## How crystals of three elements compare: mean nearest-neighbour distance and density

UPET was used to compute the mean nearest-neighbour distance and density of 8 crystals of three elements with PET-OMAD-S. The table collects the results. The mean atomic mass is simply worked out from the chemical formula, not from the calculations.

| crystal | structure | mean atomic mass (u) | mean nearest-neighbour distance (Å) | density (g/cm³) |
|---|---|---|---|---|
| WMoO5 | Amm2 | 51 | 1.8960 | 6.5 |
| SnPbSe2 | Pmm2 | 121 | 2.9572 | 7.3 |
| CsCu2I3 | Cmcm | 107 | 2.8143 | 5.3 |
| AlGa3Sb4 | Amm2 | 90 | 2.6470 | 5.2 |
| CdPbS2 | Cm | 96 | 2.7562 | 7.1 |
| TiMoSi4 | F222 | 43 | 2.5037 | 5.3 |
| AlBSb2 | P3m1 | 70 | 2.3830 | 5.1 |
| Mg3Al2N4 | C2/c | 20 | 1.9769 | 3.1 |

There is a clear trend. A larger mean nearest-neighbour distance tends to come with a higher mean atomic mass. A few crystals may break it. Not every crystal fits. TiMoSi4 has a larger mean nearest-neighbour distance than WMoO5, 2.5037 Å against 1.8960 Å. Yet its mean atomic mass is lower, 43 u against 51 u. The mean nearest-neighbour distance ranges from 1.8960 Å for WMoO5 up to 2.9572 Å for SnPbSe2.